## Computed Poisson's ratio, refractive index, shear modulus and longitudinal speed of sound, crystals that contain calcium

For 11 crystals that contain calcium I calculated the Poisson's ratio, refractive index, shear modulus and longitudinal speed of sound with PBEsol, using VASP 6.6.1. The results are in the table.

| crystal | structure | Poisson's ratio | long-wavelength refractive index | shear modulus (GPa) | longitudinal speed of sound (km/s) |
|---|---|---|---|---|---|
| Ca2HfGeO6 | Fm-3m | 0.3010 | 2.072 | 86.56 | 7.105 |
| BaCaZr2O6 | Pmm2 | 0.2965 | 2.158 | 66.26 | 6.601 |
| Ca2CdSe2F2 | P-4m2 | 0.2934 | 2.315 | 29.22 | 4.604 |
| Ca2BrCl3 | Pm | 0.2735 | 1.732 | 11.82 | 3.826 |
| SrCa2As2 | P-3m1 | 0.2684 | 2.741 | 21.62 | 4.389 |
| SrCaBrN | P2/m | 0.2450 | 2.258 | 33.38 | 4.868 |
| Ca6AsP2I3 | C2/m | 0.2410 | 2.523 | 22.36 | 4.260 |
| SrCaO2 | P-3m1 | 0.2330 | 1.973 | 66.91 | 6.645 |
| CaMg3Se4 | Pm-3m | 0.2298 | 2.583 | 40.08 | 5.274 |
| Ca3AsF3 | Pm-3m | 0.2195 | 1.921 | 32.58 | 5.717 |
| Ca2SeO | P4/mmm | 0.2183 | 2.284 | 46.03 | 5.964 |

Sorting by longitudinal speed of sound roughly sorts by shear modulus too, since higher longitudinal speeds of sound tend to come with higher shear moduli. SrCa2As2 and Ca6AsP2I3 go against this. SrCa2As2 has the higher longitudinal speed of sound of the two, 4.389 km/s compared with 4.260 km/s, but its shear modulus, 21.62 GPa, is lower than the 22.36 GPa of Ca6AsP2I3. Of all entries, Ca2HfGeO6 comes out with the highest longitudinal speed of sound (7.105 km/s). The lowest longitudinal speed of sound is that of Ca2BrCl3, at 3.826 km/s. Taking only the 4 crystals that contain oxygen, I get a mean longitudinal speed of sound of 6.579 km/s, against 4.705 km/s for all other entries.